Computed substitution energy and maximum gap near the Fermi level for point defects in crystals that contain tellurium

We calculated the substitution energy and maximum gap near the Fermi level of 12 point defects in crystals that contain tellurium. The method was r2SCAN. The calculations ran in GPAW.

```json
[
  {"crystal": "ZnHg2Te3", "crystal structure": "Cm", "defect": "As-doped, cell of 24 atoms", "substitution energy (eV)": 1.017, "max. gap near the Fermi level (eV)": 0.2},
  {"crystal": "GeSnTeS", "crystal structure": "R3m", "defect": "P-doped, cell of 28 atoms", "substitution energy (eV)": 0.709, "max. gap near the Fermi level (eV)": 0.3},
  {"crystal": "Cd4Te2SeS", "crystal structure": "R3m", "defect": "Al-doped, cell of 32 atoms", "substitution energy (eV)": 0.642, "max. gap near the Fermi level (eV)": 0.4},
  {"crystal": "Ga2Te5", "crystal structure": "I4/m", "defect": "Ge-doped, cell of 28 atoms", "substitution energy (eV)": 1.451, "max. gap near the Fermi level (eV)": 0.6},
  {"crystal": "Mo3Te4", "crystal structure": "R-3", "defect": "Cr-doped, cell of 28 atoms", "substitution energy (eV)": 0.728, "max. gap near the Fermi level (eV)": 0.7},
  {"crystal": "ZnTe", "crystal structure": "zinc blende", "defect": "Si-doped, cell of 32 atoms", "substitution energy (eV)": 2.936, "max. gap near the Fermi level (eV)": 0.9},
  {"crystal": "LiGa2AgTe4", "crystal structure": "I-4", "defect": "Mn-doped, cell of 32 atoms", "substitution energy (eV)": 0.363, "max. gap near the Fermi level (eV)": 1.2},
  {"crystal": "CdTe", "crystal structure": "zinc blende", "defect": "Li-doped, cell of 32 atoms", "substitution energy (eV)": -0.010, "max. gap near the Fermi level (eV)": 1.3},
  {"crystal": "Cd3TeS2", "crystal structure": "Cmc2_1", "defect": "I-doped, cell of 36 atoms", "substitution energy (eV)": 0.854, "max. gap near the Fermi level (eV)": 1.4},
  {"crystal": "MgZn5Te3S3", "crystal structure": "P3m1", "defect": "P-doped, cell of 36 atoms", "substitution energy (eV)": 1.966, "max. gap near the Fermi level (eV)": 1.6},
  {"crystal": "Mg6TeSe3S2", "crystal structure": "P3m1", "defect": "Br-doped, cell of 48 atoms", "substitution energy (eV)": 1.893, "max. gap near the Fermi level (eV)": 2.0},
  {"crystal": "Rb2Te", "crystal structure": "antifluorite", "defect": "S-doped, cell of 24 atoms", "substitution energy (eV)": 0.116, "max. gap near the Fermi level (eV)": 2.2}
]
```

In this table the maximum gap near the Fermi level and the substitution energy show no clear relation. The defect energies assume neutral defects. They also assume that atoms go to or come from the pure elements.